Calculations with MACE-MPA-0 in MACE supplied the density and mean nearest-neighbour distance shown here for 9 crystals that contain barium. Values of mean atomic mass follow from the formula alone.

```
crystal                structure  mean atomic mass (u)  density (g/cm³)  mean nearest-neighbour distance (Å)
Ba6GeTeN2                  P-6m2                105.22              5.3                               2.9111
Ba2SrPb3O9                    Pm                 75.19              7.7                               2.2991
BaGaNi2Si                   I4mm                 70.50              5.7                               2.5405
BaTiSnPbO6                  Imm2                 60.71              6.6                               2.0672
BaSrZrSnO6                P4/mmm                 53.09              6.0                               2.2541
Ba3Zn3As2TeO14              P321                 48.24              5.1                               1.9374
BaVO3           cubic perovskite                 47.25              6.1                               2.1700
BaSeO4                      Pnma                 46.72              4.7                               1.8468
BaCuF4                    Cmc2_1                 46.14              5.0                               2.1256
```

Sorting by mean nearest-neighbour distance shows a tendency: the larger the mean nearest-neighbour distance, the higher the mean atomic mass, with some departures. For BaVO3 (mean nearest-neighbour distance 2.1700 Å, mean atomic mass 47.25 u) and BaTiSnPbO6 (mean nearest-neighbour distance 2.0672 Å, mean atomic mass 60.71 u), the tendency fails: the larger mean nearest-neighbour distance belongs to BaVO3, yet its mean atomic mass is lower. At 2.9111 Å, the mean nearest-neighbour distance of Ba6GeTeN2 is the largest listed. BaSeO4 sits at the other end with 1.8468 Å. Not all of these crystals need be makeable, and calculations of this kind do not decide that. Some exist only on paper.